Crystals of space group Pmm2 and their bulk modulus and maximum zone-centre phonon frequency without LO shift

Each row is one of 12 crystals of space group Pmm2. The columns give the bulk modulus and maximum zone-centre phonon frequency without LO shift. These were calculated in LAMMPS with EAM.

| crystal | bulk modulus (GPa) | max. phonon at Γ, no LO shift (cm⁻¹) |
|---|---|---|
| Fe3Pd5 | 184.2 | 244 |
| Fe2Ni3PdPt2 | 183.0 | 265 |
| Fe2Co2Ni7Pt | 175.7 | 309 |
| Fe2Ni6Pd3Pt | 161.8 | 274 |
| FeCoNi2 | 160.2 | 311 |
| FeCo2Ni4Au | 157.7 | 289 |
| FeCoAu | 157.7 | 243 |
| FeCoNi | 153.4 | 306 |
| Fe3CoNi7Pd | 153.4 | 301 |
| Fe2CoNi3Pd2 | 153.2 | 278 |
| Ag2AuPd | 141.8 | 190 |
| Cu7Pd | 134.0 | 255 |

The largest value of the bulk modulus is 184.2 GPa, for Fe3Pd5. The smallest is 134.0 GPa, for Cu7Pd. Knowing the bulk modulus does not help to predict the maximum zone-centre phonon frequency without LO shift in this set. The mean bulk modulus is 173.5 GPa for the crystals that contain platinum. There are 3 of them. The mean for all other crystals is 155.1 GPa.